Calculated density of states near the Fermi level and Fermi velocity for crystals that contain gold

All 14 crystals that contain gold in the table were run through SIESTA with vdW-DF-cx to obtain their density of states near the Fermi level and Fermi velocity.

| crystal | DOS within 0.2 eV of the Fermi level (states/eV per atom) | mean Fermi velocity (×10⁵ m/s) |
|---|---|---|
| AlAuNCl (R3m) | 0.531 | 2.225 |
| MnAuSb (half-Heusler) | 0.462 | 4.291 |
| LuAu (CsCl type) | 0.475 | 7.197 |
| AuPd2Bi (Heusler) | 0.364 | 7.923 |
| AuHgPd2 (Heusler) | 0.284 | 7.948 |
| MnAu2 (I4/mmm) | 0.306 | 8.262 |
| LiMgAuSn (F-43m) | 0.178 | 8.380 |
| InAu2Sb (P-6m2) | 0.344 | 9.694 |
| AuPdSn2 (P-3m1) | 0.355 | 9.816 |
| Li2AgAu (Heusler) | 0.261 | 10.012 |
| Ag2AuSn (P3m1) | 0.293 | 11.624 |
| Zn2Au (I4/mmm) | 0.234 | 12.053 |
| Zn2AgAu (Heusler) | 0.230 | 14.717 |
| Cd2AgAu (Heusler) | 0.242 | 14.923 |

Of all entries, AlAuNCl comes out with the highest density of states near the Fermi level (0.531 states/eV per atom) and LiMgAuSn with the lowest density of states near the Fermi level (0.178 states/eV per atom). On the whole, Fermi velocity and density of states near the Fermi level move in opposite directions. Where the Fermi velocity is higher, the density of states near the Fermi level is mostly lower.

An exception is AuPdSn2 against AuHgPd2. Its Fermi velocity is higher (9.816 ×10⁵ m/s against 7.948 ×10⁵ m/s), yet its density of states near the Fermi level is higher (0.355 states/eV per atom against 0.284 states/eV per atom). Among the 4 crystals that contain silver, the mean density of states near the Fermi level comes to 0.257 states/eV per atom, while the others have a mean of 0.353 states/eV per atom.